A table of films that contain tin and their minimum direct gap, mean nearest-neighbour distance and ionisation energy

Quantum ESPRESSO was used to compute the minimum direct gap, mean nearest-neighbour distance and ionisation energy of 14 films that contain tin with PBE. The table collects the results.

```json
[
  {"crystal": "SnPbO2(110)", "crystal structure": "Imma", "film": "5.9 Å", "minimum direct gap (eV)": 1.8, "mean nearest-neighbour distance (Å)": 2.1847, "ionisation energy (eV)": 4.435},
  {"crystal": "SnPb2S3(110)", "crystal structure": "I4/mmm", "film": "11.9 Å", "minimum direct gap (eV)": 1.2, "mean nearest-neighbour distance (Å)": 2.6942, "ionisation energy (eV)": 4.346},
  {"crystal": "SnSiO4(100)", "crystal structure": "Pmn2_1", "film": "9.0 Å", "minimum direct gap (eV)": 0.3, "mean nearest-neighbour distance (Å)": 1.8198, "ionisation energy (eV)": 6.333},
  {"crystal": "Sn5Se3S2(11-20)", "crystal structure": "R-3m", "film": "6.3 Å", "minimum direct gap (eV)": 0.4, "mean nearest-neighbour distance (Å)": 2.6959, "ionisation energy (eV)": 4.492},
  {"crystal": "SnS2(110)", "crystal structure": "Fd-3m", "film": "5.3 Å", "minimum direct gap (eV)": 1.2, "mean nearest-neighbour distance (Å)": 2.4991, "ionisation energy (eV)": 5.936},
  {"crystal": "GeSn4Te4Se(11-20)", "crystal structure": "R3m", "film": "8.8 Å", "minimum direct gap (eV)": 0.7, "mean nearest-neighbour distance (Å)": 2.8860, "ionisation energy (eV)": 4.613},
  {"crystal": "SnPb2Se2S(11-20)", "crystal structure": "P3m1", "film": "8.6 Å", "minimum direct gap (eV)": 1.2, "mean nearest-neighbour distance (Å)": 2.7730, "ionisation energy (eV)": 4.477},
  {"crystal": "PbSnS2(110)", "crystal structure": "Pmc2_1", "film": "5.9 Å", "minimum direct gap (eV)": 1.2, "mean nearest-neighbour distance (Å)": 2.6375, "ionisation energy (eV)": 4.499},
  {"crystal": "CsKSnCl6(110)", "crystal structure": "F-43m", "film": "7.4 Å", "minimum direct gap (eV)": 2.7, "mean nearest-neighbour distance (Å)": 2.6825, "ionisation energy (eV)": 7.183},
  {"crystal": "GeSnO4(100)", "crystal structure": "Pmn2_1", "film": "9.3 Å", "minimum direct gap (eV)": 0.4, "mean nearest-neighbour distance (Å)": 1.9041, "ionisation energy (eV)": 6.681},
  {"crystal": "CdSnP2(11-20)", "crystal structure": "R3m", "film": "8.5 Å", "minimum direct gap (eV)": 0.6, "mean nearest-neighbour distance (Å)": 2.5056, "ionisation energy (eV)": 5.132},
  {"crystal": "MgSnO3(0001)", "crystal structure": "–", "film": "10 Å, Mg at the surface", "minimum direct gap (eV)": 3.0, "mean nearest-neighbour distance (Å)": 2.0104, "ionisation energy (eV)": 6.091},
  {"crystal": "Sn2Pb3S5(010)", "crystal structure": "C2/m", "film": "8.4 Å", "minimum direct gap (eV)": 1.2, "mean nearest-neighbour distance (Å)": 2.6937, "ionisation energy (eV)": 4.523},
  {"crystal": "TiSnO4(100)", "crystal structure": "I-4m2", "film": "5.8 Å", "minimum direct gap (eV)": 2.3, "mean nearest-neighbour distance (Å)": 1.9320, "ionisation energy (eV)": 6.412}
]
```

Does the ionisation energy follow the minimum direct gap here? Not in any clear way. MgSnO3(0001) has the largest minimum direct gap in the table, at 3.0 eV. SnSiO4(100) has the smallest, at 0.3 eV.